This table reports calculated defect formation energy, maximum atomic spin moment, maximum shift of a host atom and outward shift of the neighbours for 20 chlorine vacancies. All values come from r2SCAN calculations performed in VASP.

| crystal | crystal structure | defect | defect formation energy (eV) | max. spin moment of an atom (μB) | max. shift of a host atom (Å) | mean outward shift of neighbours (Å) |
|---|---|---|---|---|---|---|
| K2BrCl | P4/mmm | Cl vacancy, cell of 31 atoms | 4.87 | 0.01 | 0.1 | 0.06 |
| BaCl2 | Pnma | Cl vacancy (12-fold site), cell of 23 atoms | 4.66 | 0.02 | 0.1 | -0.06 |
| Cs2TeCl6 | Fm-3m | Cl vacancy, cell of 35 atoms | 2.01 | 0.37 | 0.2 | -0.24 |
| KNaCl2 | P4/mmm | Cl vacancy (next to 4 K and 2 Na), cell of 31 atoms | 4.76 | 0.01 | 0.2 | 0.00 |
| PbCl2 | fluorite | Cl vacancy, cell of 23 atoms | 3.62 | 0.05 | 0.0 | -0.01 |
| CaCl2 | Pnnm | Cl vacancy, cell of 23 atoms | 0.85 | 0.05 | 0.1 | -0.10 |
| CdCl2 | – | Cl vacancy, sheet, cell of 35 atoms | 3.70 | 0.07 | 0.2 | -0.10 |
| BaClF | P4/nmm | Cl vacancy, cell of 23 atoms | 4.92 | 0.02 | 0.0 | -0.01 |
| Ba2BiSbCl2O4 | Amm2 | Cl vacancy (4-fold site), cell of 29 atoms | 4.43 | 0.04 | 0.1 | 0.00 |
| K2PdCl4 | P4/mmm | Cl vacancy, cell of 27 atoms | 2.56 | 0.68 | 0.2 | 0.11 |
| CsRbPdCl6 | F-43m | Cl vacancy, cell of 35 atoms | 1.14 | 0.50 | 0.2 | 0.04 |
| KFeCl4 | P2_1/c | Cl vacancy (site 2 of 4), cell of 23 atoms | 1.68 | 3.90 | 1.5 | 1.45 |
| Li6VCl8 | Fm-3m | Cl vacancy (5-fold site), cell of 29 atoms | 4.48 | 2.91 | 0.2 | 0.02 |
| LuYCl6 | P-6 | Cl vacancy (next to 8 Cl, 2 Lu and 1 Y), cell of 23 atoms | 4.27 | 0.20 | 0.4 | -0.02 |
| YClO | P4/nmm | Cl vacancy, cell of 23 atoms | 4.48 | 0.07 | 0.2 | -0.03 |
| CsCl | rock salt | Cl vacancy, cell of 31 atoms | 0.21 | 0.01 | 0.0 | 0.03 |
| KNa4Cl5 | R-3m | Cl vacancy (site 1 of 3), cell of 29 atoms | 4.92 | 0.02 | 0.0 | 0.00 |
| AlCl3 | – | Cl vacancy, sheet, cell of 31 atoms | 1.83 | 0.09 | 0.2 | -0.02 |
| KCl | rock salt | Cl vacancy, cell of 31 atoms | 0.42 | 0.01 | 0.0 | 0.02 |
| RbNiCl3 | P6_3/mmc | Cl vacancy, cell of 29 atoms | 2.59 | 1.58 | 0.2 | 0.06 |

In the majority of cases, the crystals of larger maximum shift of a host atom are also those of larger maximum atomic spin moment. An exception is the Cl vacancy in KNaCl2. Its maximum shift of a host atom (0.2 Å) is larger than that of the Cl vacancy in PbCl2 (0.0 Å), yet its maximum atomic spin moment, 0.01 μB, is smaller than the 0.05 μB of the Cl vacancy in PbCl2. Only neutral defects are considered, and the energies refer to exchange of atoms with the pure elements.